Crystals of three elements, densities of states near the Fermi level from calculation

The table lists the calculated densities of states near the Fermi level of 13 crystals of three elements, obtained with BEEF-vdW in VASP. All structures are those obtained by prior relaxation with PBEsol. Unlike the other quantities, the mean atomic mass is taken from the formula rather than calculated.

<table>
<tr><th>crystal</th><th>structure</th><th>mean atomic mass (u)</th><th>DOS within 0.2 eV of the Fermi level (states/eV per atom)</th></tr>
<tr><td>Si2Ge3C</td><td>P3m1</td><td>47.7</td><td>0.08</td></tr>
<tr><td>MnAlCo2</td><td>Heusler</td><td>49.9</td><td>0.51</td></tr>
<tr><td>GaFe3Co4</td><td>P4/mmm</td><td>59.1</td><td>0.52</td></tr>
<tr><td>MnAlPt</td><td>P6_3/mmc</td><td>92.3</td><td>0.58</td></tr>
<tr><td>IrRu3Ge4</td><td>R3</td><td>98.2</td><td>0.69</td></tr>
<tr><td>Ru3WGe4</td><td>R3</td><td>97.2</td><td>0.70</td></tr>
<tr><td>MnRu3Ge4</td><td>R3</td><td>81.1</td><td>0.70</td></tr>
<tr><td>Ru3MoGe4</td><td>R3</td><td>86.2</td><td>0.73</td></tr>
<tr><td>Fe6SiSn</td><td>R-3m</td><td>60.2</td><td>0.75</td></tr>
<tr><td>InFe6Si</td><td>R-3m</td><td>59.7</td><td>0.80</td></tr>
<tr><td>Fe6SiPb</td><td>R-3m</td><td>71.3</td><td>0.82</td></tr>
<tr><td>NdAl2Ni</td><td>Cmcm</td><td>64.2</td><td>1.10</td></tr>
<tr><td>GaCo4Ni3</td><td>P4/mmm</td><td>60.2</td><td>1.19</td></tr>
</table>

Among these crystals the density of states near the Fermi level is highest for GaCo4Ni3 (1.19 states/eV per atom) and lowest for Si2Ge3C (0.08 states/eV per atom). Mean atomic mass and density of states near the Fermi level are not clearly related in these crystals. The mean atomic mass of GaFe3Co4 (59.1 u) is close to that of GaCo4Ni3 (60.2 u), while the density of states near the Fermi level is 0.52 states/eV per atom and 1.19 states/eV per atom respectively.